Table of longitudinal speed of sound and transverse speed of sound for crystals that contain palladium

We calculated the longitudinal speed of sound and transverse speed of sound of 14 crystals that contain palladium with PET-OMAD-S, using UPET. The results are listed below.

\begin{tabular}{lrrr}
\hline
crystal & structure & longitudinal speed of sound (km/s) & transverse speed of sound (km/s) \\
\hline
PdIrO2 & R-3m & 4.942 & 2.115 \\
AuPdSnSb & P3m1 & 3.556 & 1.589 \\
Pd6SnPb & Fm-3m & 4.289 & 2.131 \\
Be2Pd3 & I4/mmm & 5.407 & 2.839 \\
HfPdSi & half-Heusler & 5.001 & 2.363 \\
LiPd2Si & Heusler & 4.937 & 2.056 \\
Pd6SiGe2 & P-6 & 4.713 & 2.092 \\
BaPd2P2 & I4/mmm & 4.688 & 2.435 \\
InCuAgPd & P3m1 & 3.937 & 1.751 \\
PdIr & Pmmm & 4.959 & 2.665 \\
In3Pd2 & P-3m1 & 3.994 & 1.977 \\
LiMgPdSn & F-43m & 4.386 & 2.323 \\
SrPd2 & cubic Laves & 4.021 & 2.035 \\
PdSi4 & Ccce & 6.413 & 3.287 \\
\hline
\end{tabular}

- PdSi4 has the highest longitudinal speed of sound in the table, 6.413 km/s, and AuPdSnSb has the lowest longitudinal speed of sound, 3.556 km/s.
- Crystals with a higher longitudinal speed of sound mostly have a higher transverse speed of sound as well.
- PdIrO2 and BaPd2P2 run counter to this tendency. The longitudinal speed of sound of PdIrO2 (4.942 km/s) exceeds that of BaPd2P2 (4.688 km/s), whereas the transverse speed of sound of PdIrO2 (2.115 km/s) is lower than that of BaPd2P2 (2.435 km/s).
- For the 4 entries that contain silicon, the mean longitudinal speed of sound comes to 5.266 km/s. The other entries average 4.418 km/s.

Keep in mind that such calculations do not show whether a crystal can be made. Some of the crystals listed exist only on paper.